## Calculated gap between filled and empty levels and maximum atomic spin moment for iodine vacancies

Let's look at 13 iodine vacancies. We use VASP 6.6.1 with PBE to calculate their gap between filled and empty levels and maximum atomic spin moment, and the table sums them up.

\begin{tabular}{lrrrr}
\hline
crystal & crystal structure & defect & gap between filled and empty levels (eV) & max. spin moment of an atom (μB) \\
\hline
RbKIBr & P4/mmm & I vacancy, cell of 31 atoms & 0.09 & 0.01 \\
CsCu2I3 & Cmcm & I vacancy (4-fold site), cell of 23 atoms & 0.00 & 0.07 \\
Li2ICl & R-3m & I vacancy, cell of 27 atoms & 0.92 & 0.01 \\
LiIO3 & P6\_3 & I vacancy, cell of 29 atoms & 1.11 & 0.34 \\
Li2HgI4 & P-42m & I vacancy, cell of 27 atoms & 0.00 & 0.23 \\
Cs2MnNiI6 & P-3m1 & I vacancy, cell of 29 atoms & 0.00 & 4.31 \\
CsI & CsCl type & I vacancy, cell of 31 atoms & 0.02 & 0.01 \\
BaI2 & P-62m & I vacancy (4-fold site), cell of 26 atoms & 0.16 & 0.03 \\
Sr2H3I & P-3m1 & I vacancy, cell of 23 atoms & 0.00 & 0.02 \\
RbI & rock salt & I vacancy, cell of 31 atoms & 0.00 & 0.01 \\
Ca3PI3 & Pm-3m & I vacancy, cell of 27 atoms & 0.51 & 0.03 \\
LiI & wurtzite & I vacancy, −1.2\% biaxial strain in the (0001) plane, cell of 35 atoms & 0.68 & 0.01 \\
GeI2 & – & I vacancy, sheet, cell of 35 atoms & 0.33 & 0.09 \\
\hline
\end{tabular}

If we plot maximum atomic spin moment against gap between filled and empty levels for these crystals, we get no clear pattern.